### A table of maximum gap near the Fermi level, maximum shift of a host atom and defect formation energy for point defects in crystals that contain oxygen

For each of 9 point defects in crystals that contain oxygen, we calculated the maximum gap near the Fermi level, maximum shift of a host atom and defect formation energy with r2SCAN+D4, using the unnamed code, and the results are collected in the table below.

```
crystal    crystal structure                                       defect  max. gap near the Fermi level (eV)  max. shift of a host atom (Å)  defect formation energy (eV)
Ba2LaSbO6                R-3                 Sb vacancy, cell of 39 atoms                                 4.4                          0.326                        14.086
Ba2SiO4                 Pnma  Ba vacancy (20-fold site), cell of 27 atoms                                 5.2                          0.230                         9.360
LiHO                  P4/nmm                 Li vacancy, cell of 47 atoms                                 4.9                          0.338                         5.480
Na2SO4                  Fddd                 Na vacancy, cell of 41 atoms                                 6.1                          0.344                         5.259
LaAgO2              P6_3/mmc                  O vacancy, cell of 31 atoms                                 1.8                          0.349                         4.574
K2O             antifluorite                  K vacancy, cell of 47 atoms                                 2.3                          0.259                         1.968
AlGaIn2O6              P-6m2            Li interstitial, cell of 31 atoms                                 2.4                          0.147                         0.873
Ag2O                   Pn-3m             H interstitial, cell of 25 atoms                                 0.2                          0.919                        −0.129
Mg2Zn5O7                 R3m            Li interstitial, cell of 43 atoms                                 1.1                          0.178                        −0.145
```

There is no obvious tendency connecting maximum gap near the Fermi level and maximum shift of a host atom in this table, so one cannot be used to guess the other. Of all the crystals in the table, the H interstitial in Ag2O has the largest maximum shift of a host atom, at 0.919 Å, and the Li interstitial in AlGaIn2O6 the smallest maximum shift of a host atom, at 0.147 Å. The defect energies in this report are for neutral defects, with atoms exchanged with the pure elements.